Results for point defects in crystals that contain oxygen: outward shift of the neighbours and maximum shift of a host atom

Using MACE 0.3.16 and MACE-MPA-0, we obtained the outward shift of the neighbours and maximum shift of a host atom of 12 point defects in crystals that contain oxygen, listed in the table that follows.

| crystal | crystal structure | defect | mean outward shift of neighbours (Å) | max. shift of a host atom (Å) |
|---|---|---|---|---|
| ZrHfO4 | Pc | Hf-on-Zr antisite, cell of 24 atoms | -0.02 | 0.03 |
| Mg3ZnO4 | Pm | Zn-on-Mg antisite (site 2 of 3), cell of 32 atoms | 0.02 | 0.03 |
| NaAlO2 | R-3m | O vacancy, +1.2% biaxial strain in the (0001) plane, cell of 27 atoms | 0.00 | 0.04 |
| Zn2AlGa3O8 | R-3m | Ga-on-Zn antisite, cell of 28 atoms | -0.06 | 0.08 |
| Ir3WO8 | Cmmm | O vacancy (site 3 of 3), cell of 23 atoms | -0.07 | 0.13 |
| MgAlInO4 | R3m | Mg-on-Al antisite, cell of 28 atoms | 0.12 | 0.14 |
| Ba2SrWO6 | R-3 | Ba vacancy, cell of 29 atoms | 0.18 | 0.22 |
| MgCoGeO4 | Imma | O vacancy (next to 1 Co, 1 Ge and 2 Mg), cell of 27 atoms | 0.04 | 0.28 |
| TiO2 | P4_2/mnm | O vacancy, −1% biaxial strain in the (001) plane, cell of 47 atoms | 0.30 | 0.35 |
| HfO2 | P4_2/nmc | Hf vacancy, cell of 23 atoms | 0.34 | 0.35 |
| TiMoBi2O8 | C2 | Ti-on-Bi antisite (site 2 of 2), cell of 24 atoms | -0.12 | 0.36 |
| BaTiO3 | C222_1 | Ti-on-Ba antisite (site 1 of 2), cell of 30 atoms | -0.09 | 1.18 |

We find no clear relation between the maximum shift of a host atom and the outward shift of the neighbours in this table. Averaged over the 3 crystals that contain titanium, the maximum shift of a host atom is 0.63 Å. For the remaining crystals it is 0.14 Å.